For 18 aluminium vacancies in crystals that contain oxygen, the defect formation energy and maximum atomic spin moment were calculated with PBE using VASP 6.6.1, and the results are collected in the table below.

```
crystal      crystal structure                                                                  defect  defect formation energy (eV)  max. spin moment of an atom (μB)
LaAlO3                  I4/mcm                                            Al vacancy, cell of 39 atoms                        11.715                              0.20
ScAlGa2O6                   R3                                            Al vacancy, cell of 39 atoms                        11.279                              0.26
ScAl3O6                     R3                              Al vacancy (site 2 of 3), cell of 39 atoms                        11.250                              0.30
ZnAlInO4                   R3m                                            Al vacancy, cell of 48 atoms                        10.505                              0.32
NaAlO2                    R-3m  Al vacancy, +1.2% biaxial strain in the (0001) plane, cell of 27 atoms                        11.222                              0.34
CdAl2O4                 spinel                                            Al vacancy, cell of 27 atoms                        10.689                              0.36
MgAl2O4                 spinel                                            Al vacancy, cell of 27 atoms                        11.644                              0.38
LuYAl2O6                  Imm2                                            Al vacancy, cell of 39 atoms                        11.938                              0.38
MgAlGaO4                  Imma                                            Al vacancy, cell of 27 atoms                        11.619                              0.39
Al2O3                      R-3                              Al vacancy (site 3 of 3), cell of 39 atoms                        10.832                              0.44
Zn2Al3InO8                  Cm                              Al vacancy (site 1 of 3), cell of 27 atoms                        11.032                              0.45
Ca4Al6SO12               I-43m                                            Al vacancy, cell of 45 atoms                        12.617                              0.46
ScAlO3                    C2/m                                            Al vacancy, cell of 29 atoms                        11.199                              0.47
AlGa3O6                     Cm                                            Al vacancy, cell of 39 atoms                        11.871                              0.47
AlInO3                P6_3/mmc                                            Al vacancy, cell of 29 atoms                        11.351                              0.48
AlGaO3                      Cm                              Al vacancy (6-fold site), cell of 29 atoms                        11.916                              0.48
MgAlInO4                   R3m                                            Al vacancy, cell of 27 atoms                        11.197                              0.48
TaNbAl2N4O2                 P1                              Al vacancy (site 1 of 2), cell of 29 atoms                        10.299                              0.58
```

Of the crystals in the table, the Al vacancy in TaNbAl2N4O2 has the largest maximum atomic spin moment (0.58 μB) and the Al vacancy in LaAlO3 the smallest (0.20 μB). There is no evident relation in this table between the maximum atomic spin moment of a crystal and its defect formation energy.

Each defect is taken to be neutral, and its energy is calculated for the exchange of atoms with the pure elements.